Listed below are the elastic constant C33 and c-axis product of resistivity and mean free path of 9 crystals of space group P-3m1. The numbers come from calculations with PBEsol as the method and VASP 6.6.1 as the code.

```
crystal   C33 (GPa)  c-axis product of resistivity and mean free path (×10⁻¹⁶ Ω m²)
Ti3Al2Mo     274.87                                                           44.49
Zr3C2N       468.36                                                           22.75
Y3Mg2In      120.27                                                           21.29
NbAl2Ru3     385.46                                                           17.25
Ir3Si2       318.02                                                           15.47
AlCu2Ag      235.88                                                           11.64
NiCu2Ag      267.31                                                           10.66
Ti3Cu2Mo     268.06                                                            9.86
Ru3Si2       339.71                                                            7.22
```

In these data the c-axis product of resistivity and mean free path does not follow the elastic constant C33 in any evident way. The elastic constant C33 spans from 120.27 GPa for Y3Mg2In to 468.36 GPa for Zr3C2N.